**The bulk modulus, shear modulus, mean nearest-neighbour distance and minimum optical phonon frequency of crystals of space group Imm2, as calculated**

All values in the table come from MACE-MPA-0 calculations in MACE 0.3.16, and they cover the bulk modulus, shear modulus, mean nearest-neighbour distance and minimum optical phonon frequency of 15 crystals of space group Imm2.

| crystal | bulk modulus (GPa) | shear modulus (GPa) | mean nearest-neighbour distance (Å) | min. optical phonon at Γ (cm⁻¹) |
|---|---|---|---|---|
| SiGe2SnO8 | 211.3 | 121.5 | 1.87 | 130.46 |
| SrGe6N8 | 82.5 | 47.5 | 1.90 | 42.70 |
| TaSi4C5 | 183.6 | 102.4 | 1.93 | 129.05 |
| Nb2V2CN3 | 309.2 | 105.9 | 2.12 | 154.43 |
| In2BAsP2 | 66.7 | 26.7 | 2.22 | 69.21 |
| Al4GaIn2P7 | 86.5 | 40.5 | 2.41 | 58.21 |
| In4BAsP4 | 72.8 | 23.1 | 2.46 | 35.22 |
| Al3Co | 112.4 | 33.1 | 2.46 | 185.53 |
| Al2CoCu2 | 122.9 | 44.5 | 2.48 | 109.72 |
| Zn3TeSeS | 52.2 | 22.4 | 2.48 | 49.20 |
| Ge9Sn | 67.4 | 35.6 | 2.49 | 58.60 |
| MnZn2Te3 | 40.5 | 17.2 | 2.70 | 52.40 |
| Ge3Sn4Pb3 | 33.0 | 8.9 | 2.75 | 14.15 |
| Zr2InMo2Te8 | 41.9 | 21.9 | 2.77 | 39.76 |
| GaIn2BiSb2 | 40.5 | 16.6 | 2.80 | 36.36 |

On the whole, the mean nearest-neighbour distance falls as the shear modulus rises in this table. Al2CoCu2 doesn't follow this. Its shear modulus is higher than that of In2BAsP2 (44.5 GPa against 26.7 GPa), yet its mean nearest-neighbour distance, 2.48 Å, is larger than the 2.22 Å of In2BAsP2. Looking at mean nearest-neighbour distance, GaIn2BiSb2 comes out highest at 2.80 Å and SiGe2SnO8 lowest at 1.87 Å.

Calculations of this kind don't show whether all of these crystals can actually be made, and some of them exist only on paper.